**Table of elastic constant C33, longitudinal speed of sound, elastic constant C13 and Debye temperature for crystals of space group R3m**

This table lists the elastic constant C33, longitudinal speed of sound, elastic constant C13 and Debye temperature of 9 crystals of space group R3m, calculated with SevenNet-l3i5 in SevenNet.

| crystal | C33 (GPa) | longitudinal speed of sound (km/s) | C13 (GPa) | elastic Debye temperature (K) |
|---|---|---|---|---|
| GaInSb2 | 52.0 | 3.106 | 19.6 | 170.60 |
| SiSn2Pb | 64.2 | 3.167 | 32.3 | 149.74 |
| Sn4TeS7 | 68.4 | 3.474 | 20.4 | 212.93 |
| MgPbSeS | 87.8 | 3.867 | 36.6 | 242.58 |
| YTaCu8Ag2 | 185.2 | 4.329 | 99.3 | 270.52 |
| Al2NiCu2 | 228.8 | 5.842 | 94.0 | 391.40 |
| Nb2AlCo7Mo3 | 358.4 | 6.213 | 182.3 | 410.84 |
| Zr2Hf3C4N | 411.7 | 6.478 | 138.6 | 538.19 |
| Mg3ScGaO6 | 218.5 | 7.671 | 86.3 | 581.47 |

Crystals with a higher elastic constant C33 tend to have a higher elastic constant C13 as well. Sn4TeS7 and SiSn2Pb go against the trend. With 68.4 GPa against 64.2 GPa, Sn4TeS7 has the higher elastic constant C33, yet its elastic constant C13 of 20.4 GPa is lower than the 32.3 GPa of SiSn2Pb. The highest elastic constant C13 in the table belongs to Nb2AlCo7Mo3, at 182.3 GPa, and the lowest elastic constant C13 belongs to GaInSb2, at 19.6 GPa.